This table reports calculated distance to the site's neighbours and maximum gap near the Fermi level for 7 point defects in crystals that contain indium. The calculations used SCAN in VASP 6.6.1.

```
crystal	crystal structure	defect	mean distance to neighbours (Å)	max. gap near the Fermi level (eV)
InGaZnO4	R3m	25% N	2.174	0.3
InAs	zinc blende	12.5% Re	2.399	0.4
In5AsP4	R3m	S-doped, cell of 40 atoms	2.654	0.5
AlInAsP	P3m1	Pb-doped, cell of 36 atoms	2.751	0.6
ScAlIn2N4	P-42m	25% Cd	2.225	1.2
In2CdO4	spinel	Ga-doped, cell of 28 atoms	1.941	1.2
Al5InP6	C222	Te-doped, cell of 24 atoms	2.707	1.7
```

In this set, maximum gap near the Fermi level and distance to the site's neighbours do not appear to be related in any clear way. A mean distance to the site's neighbours of 2.704 Å is found for the 3 crystals that contain phosphorus, against 2.185 Å for the rest.